Reading a table of band gap and formation energy for crystals of space group Pm that contain nitrogen

We calculated the band gap and formation energy of 13 crystals of space group Pm that contain nitrogen with PBE, running the calculations in GPAW 26.7.0. The table gathers the results. The mean atomic mass was not calculated in the usual sense. You can get it from the formula alone.

```
crystal,band gap (eV),formation energy (eV/atom),mean atomic mass (u)
SiGe3Sn2N8,1.21,0.03,42.5
TaNbN2,0.00,-1.15,75.5
MgPdPt2N3F3,0.00,-0.45,62.0
YAl3N4,2.21,-1.24,28.2
TaNbV2N4,0.00,-1.10,54.0
ZrSiGeN4,1.89,-0.69,35.4
Ta3Nb2VN6,0.00,-1.12,72.0
Al3InN4,2.01,-0.92,31.5
Al3BN4,4.18,-1.09,18.5
ScAl3N4,3.48,-1.36,22.7
Al4AsP2N,0.00,-0.53,32.4
Si5GeP4N4,0.00,-0.16,28.1
Zr3HfSi2N8,1.85,-1.14,44.3
```

There is a tendency here, though not a strict law. A higher mean atomic mass generally goes with a smaller band gap. The trend breaks for Zr3HfSi2N8 and Si5GeP4N4: Zr3HfSi2N8 has a higher mean atomic mass (44.3 u, against 28.1 u for Si5GeP4N4), but the band gap of Zr3HfSi2N8 is larger, at 1.85 eV against 0.00 eV.